Table of mean nearest-neighbour distances for crystals that contain oxygen

Here we list 12 crystals that contain oxygen together with their mean nearest-neighbour distances. The values are results of PBE+D3 calculations that we run in CP2K. Unlike the other values, the mean atomic mass follows directly from the formula.

| crystal | mean nearest-neighbour distance (Å) | mean atomic mass (u) |
|---|---|---|
| Li2H2SeO5 (P2_1) | 1.52 | 17 |
| SiO2 (C2) | 1.63 | 20 |
| GeO2 (P4_12_12) | 1.77 | 35 |
| ZnO (rock salt) | 2.16 | 41 |
| ZnO (wurtzite) | 2.00 | 41 |
| LuGa2InO6 (P-3m1) | 2.01 | 53 |
| ZnSn3O4 (Amm2) | 2.14 | 61 |
| Te3O4 (Pmmm) | 2.13 | 64 |
| AgBiO3 (R-3) | 2.20 | 73 |
| InBiO3 (Pnma) | 2.22 | 74 |
| Ba2Tl2CuO6 (Cmce) | 2.18 | 77 |
| PbO2 (rutile) | 2.21 | 80 |

- Of all crystals in the table, InBiO3 has the largest mean nearest-neighbour distance (2.22 Å) and Li2H2SeO5 the smallest (1.52 Å).
- Crystals with a higher mean atomic mass mostly have a larger mean nearest-neighbour distance as well.
- Compare Te3O4 with ZnO (rock salt): Te3O4 has the higher mean atomic mass, 64 u against 41 u, while its mean nearest-neighbour distance of 2.13 Å is smaller than the 2.16 Å of ZnO (rock salt).